**Point defects in crystals that contain ruthenium: calculated change in volume per atom and substitution energy**

The table below lists the change in volume per atom and substitution energy of 7 point defects in crystals that contain ruthenium, all calculated with LDA in the unnamed code.

| crystal | crystal structure | defect | change in volume (%) | substitution energy (eV) |
|---|---|---|---|---|
| RuSi | CsCl type | In-doped, cell of 32 atoms | 1.788 | 2.08 |
| Sr2TiRuO6 | P4/mmm | Na-doped, cell of 40 atoms | -0.768 | 3.47 |
| Ru2PS2Br | P2_1 | Se-doped, cell of 24 atoms | -0.772 | 0.00 |
| Ru3OsB8 | Amm2 | Mn-doped, cell of 36 atoms | -1.177 | -0.46 |
| YRu3B2 | Cmmm | Zr-doped, −1.6% biaxial strain in the (10-10) plane, cell of 36 atoms | -0.212 | 0.02 |
| EuRu4P12 | Im-3 | Rh-doped, cell of 34 atoms | 0.058 | -0.79 |
| Al4RhRu3 | Im-3m | Ni-doped, cell of 32 atoms | -0.612 | 0.69 |

The substitution energy does not follow the change in volume per atom in any evident way here. The largest change in volume per atom in the table belongs to In-doped RuSi, at 1.788 %, while Mn-doped Ru3OsB8 has the smallest, at -1.177 %. The defects are neutral, and their energies are for atoms exchanged with the pure elements.